**Calculated Fermi velocity and density of states near the Fermi level of elemental crystals**

The table lists the Fermi velocity and density of states near the Fermi level of 10 elemental crystals, calculated with PBE in Elk. The structures used here come from an earlier relaxation with PBEsol.

| crystal | mean Fermi velocity (×10⁵ m/s) | DOS within 0.2 eV of the Fermi level (states/eV per atom) |
|---|---|---|
| Rb (bcc) | 7.300 | 0.89 |
| Ag (bcc) | 13.788 | 0.28 |
| Rb (hcp) | 6.814 | 0.90 |
| Mg (bcc) | 11.287 | 0.42 |
| Ga (Cmcm) | 12.954 | 0.36 |
| Au (hcp) | 12.814 | 0.31 |
| Sc (fcc) | 2.666 | 1.86 |
| Sb (bcc) | 14.712 | 0.59 |
| K (hcp) | 7.915 | 0.74 |
| Ta (hcp) | 5.149 | 1.23 |

The Fermi velocity mostly runs against the density of states near the Fermi level: crystals with a higher density of states near the Fermi level generally show a lower Fermi velocity. An exception can be seen in Sb and Au. With a density of states near the Fermi level of 0.59 states/eV per atom against 0.31 states/eV per atom, Sb has the higher density of states near the Fermi level, and still its Fermi velocity is higher: 14.712 ×10⁵ m/s against 12.814 ×10⁵ m/s for Au. With 1.86 states/eV per atom, the density of states near the Fermi level of Sc is the highest in the table. The density of states near the Fermi level of Ag, 0.28 states/eV per atom, is the lowest.